### Calculated maximum atomic spin moments for crystals that contain copper

For 9 crystals that contain copper, maximum atomic spin moments were calculated with LDA, using PySCF. The table gives the results. The crystal structures were relaxed beforehand with PBEsol. The formula alone gives the mean atomic mass. It is not an output of the calculations.

```
crystal     structure  max. spin moment of an atom (μB)  mean atomic mass (u)
FeCu           P4/mmm                             2.618                 59.70
CoCu          WC type                             1.615                 61.24
CoCu        CsCl type                             1.432                 61.24
ZrTiCu2          P4mm                             0.494                 66.55
ZrMnCu2          P4mm                             3.627                 68.31
Cr2CuSe4       spinel                             3.160                 69.06
ZnCr4CuSe8      F-43m                             3.240                 69.19
MnCoCuPt         Pmmm                             3.507                 93.12
EuCuSb       P6_3/mmc                             7.009                112.42
```

Of all entries, EuCuSb shows the largest maximum atomic spin moment (7.009 μB) and ZrTiCu2 the smallest (0.494 μB). Crystals with a larger maximum atomic spin moment mostly have a higher mean atomic mass as well. Against the trend, FeCu has a larger maximum atomic spin moment than ZrTiCu2, 2.618 μB against 0.494 μB, and a mean atomic mass that is lower, 59.70 u against 66.55 u. Also against the tendency: ZrMnCu2 has a larger maximum atomic spin moment than ZnCr4CuSe8 (3.627 μB and 3.240 μB), while its mean atomic mass is lower (68.31 u and 69.19 u).